# Calculated values: ionisation energy, band gap and mean nearest-neighbour distance of films that contain cadmium

All values in the table were calculated with PBE in the unnamed plane-wave code and give the ionisation energy, band gap and mean nearest-neighbour distance of 13 films that contain cadmium.

<table>
<tr><th>crystal</th><th>crystal structure</th><th>film</th><th>ionisation energy (eV)</th><th>band gap (eV)</th><th>mean nearest-neighbour distance (Å)</th></tr>
<tr><td>Cd6TeSe2S3(10-10)</td><td>P31m</td><td>6.5 Å</td><td>5.791</td><td>1.8</td><td>2.553</td></tr>
<tr><td>V2Cd2O7(110)</td><td>C2/m</td><td>11.1 Å</td><td>7.222</td><td>2.6</td><td>1.815</td></tr>
<tr><td>CdHgTeS(11-20)</td><td>P3m1</td><td>4.5 Å</td><td>5.610</td><td>1.8</td><td>2.555</td></tr>
<tr><td>Zn6Cd2TeS7(11-20)</td><td>–</td><td>8 Å, Te at the surface</td><td>5.964</td><td>2.2</td><td>2.344</td></tr>
<tr><td>Cd5Se4S(100)</td><td>Imm2</td><td>6.5 Å</td><td>5.697</td><td>1.5</td><td>2.588</td></tr>
<tr><td>CdPbTe2(10-10)</td><td>R-3m</td><td>7.8 Å</td><td>4.909</td><td>0.8</td><td>2.917</td></tr>
<tr><td>HgCdSe2(100)</td><td>Pmn2_1</td><td>11.0 Å</td><td>5.568</td><td>0.9</td><td>2.645</td></tr>
<tr><td>CdSn2O3(100)</td><td>C2/m</td><td>13.7 Å</td><td>4.207</td><td>1.3</td><td>2.163</td></tr>
<tr><td>ZnCdHgTe3(010)</td><td>–</td><td>9 Å, Te at the surface</td><td>5.118</td><td>1.1</td><td>2.731</td></tr>
<tr><td>Cd2SeS(110)</td><td>–</td><td>9 Å, S at the surface</td><td>5.848</td><td>1.3</td><td>2.549</td></tr>
<tr><td>ZrCdSeC(11-20)</td><td>P3m1</td><td>6.0 Å</td><td>3.549</td><td>1.0</td><td>2.201</td></tr>
<tr><td>CdF2(111)</td><td>–</td><td>10 Å, F at the surface</td><td>8.281</td><td>3.1</td><td>2.374</td></tr>
<tr><td>Zn3CdO4(11-20)</td><td>P3m1</td><td>8.4 Å</td><td>5.840</td><td>1.0</td><td>1.972</td></tr>
</table>

A higher ionisation energy mostly goes with a larger band gap. HgCdSe2(100) runs against this tendency: its ionisation energy is higher than that of CdSn2O3(100) (5.568 eV vs. 4.207 eV), but its band gap is smaller (0.9 eV vs. 1.3 eV).